**Calculated effective electron mass and volume per atom of crystals of four elements**

The effective electron mass and volume per atom given here for 15 crystals of four elements are calculated values (LDA, SIESTA 5.4.2).

```
crystal              electron mass (mₑ)  volume per atom (Å³)
Mg2SiGeO6 (R3)                      0.4                   9.1
LiSiGeN3 (Cm)                       0.4                  10.2
MgZnSn2O6 (R3)                      0.2                  11.2
HfTiSi4C6 (P3m1)                    0.8                  11.5
In2SiGeO7 (Cm)                      0.3                  12.1
Mg2GeSnN4 (Pc)                      0.2                  12.8
Ba2TiSnO6 (Amm2)                    0.4                  13.2
Na3Li3Br2Cl4 (C2/m)                 0.4                  19.4
LiCuBrCl (Pm)                       0.3                  20.3
CuTeCN (P6_3mc)                     0.9                  22.5
Ga2In3AsP4 (R3m)                    0.1                  23.5
Ga2In6Se5S3 (Pm)                    0.1                  26.4
CsRb5Au2Ge8 (Pmm2)                  0.6                  30.9
Cs3Rb3Au2Ge8 (Pmm2)                 0.6                  32.0
CaMgAsI (Pmm2)                      0.2                  34.7
```

The volume per atom and the effective electron mass show no systematic relation here. The largest volume per atom in the table is found for CaMgAsI, with 34.7 Å³. The smallest volume per atom is that of Mg2SiGeO6, with 9.1 Å³.